## Minimum direct gaps of crystals of two elements

The table below holds 8 crystals of two elements. Its columns give the minimum direct gaps. The values come from calculations with HSE06 in VASP. These calculations use structures that were relaxed with PBE. Unlike the other columns, the mean atomic mass is not computed. It is taken from the formula.

<table>
<tr><th>crystal</th><th>structure</th><th>mean atomic mass (u)</th><th>minimum direct gap (eV)</th></tr>
<tr><td>PbF2</td><td>Pnma</td><td>81.7</td><td>5.899</td></tr>
<tr><td>InBr</td><td>CsCl type</td><td>97.4</td><td>1.671</td></tr>
<tr><td>LaCl3</td><td>P6_3/m</td><td>61.3</td><td>5.808</td></tr>
<tr><td>CeO2</td><td>fluorite</td><td>57.4</td><td>3.572</td></tr>
<tr><td>BaF2</td><td>fluorite</td><td>58.4</td><td>8.607</td></tr>
<tr><td>ZrO2</td><td>P4_2/nmc</td><td>41.1</td><td>5.763</td></tr>
<tr><td>FeP2</td><td>Pnnm</td><td>39.3</td><td>1.984</td></tr>
<tr><td>MnP4</td><td>P-1</td><td>35.8</td><td>1.711</td></tr>
</table>

The range of the minimum direct gap runs from 1.671 eV for InBr to 8.607 eV for BaF2. Compare the minimum direct gap with the mean atomic mass. No clear pattern connects the two in this table.